## Crystals of space group R3c that contain selenium: effective hole mass, band gap and mean nearest-neighbour distance

With r2SCAN in VASP, the effective hole mass, band gap and mean nearest-neighbour distance were calculated for 7 crystals of space group R3c that contain selenium. The table collects the results.

| crystal | hole mass (mₑ) | band gap (eV) | mean nearest-neighbour distance (Å) |
|---|---|---|---|
| K3NbSe4 | 1.17 | 2.042 | 2.7533 |
| Na3AsSe3 | 1.27 | 1.990 | 2.6296 |
| K3SbSe4 | 1.31 | 1.810 | 2.7918 |
| Au3AsSe3 | 1.09 | 1.340 | 2.4397 |
| LiTaSe3 | 0.56 | 0.990 | 2.4804 |
| Ag3AsSe3 | 0.47 | 0.984 | 2.4856 |
| Cu3AsSe3 | 0.85 | 0.501 | 2.4271 |

On the whole, mean nearest-neighbour distance follows band gap: where the band gap is larger, the mean nearest-neighbour distance tends to be larger. One exception is Au3AsSe3: its band gap is larger than that of Ag3AsSe3 (1.340 eV against 0.984 eV), yet its mean nearest-neighbour distance is smaller, at 2.4397 Å against 2.4856 Å. The largest mean nearest-neighbour distance in the table belongs to K3SbSe4, at 2.7918 Å, and the smallest to Cu3AsSe3, at 2.4271 Å.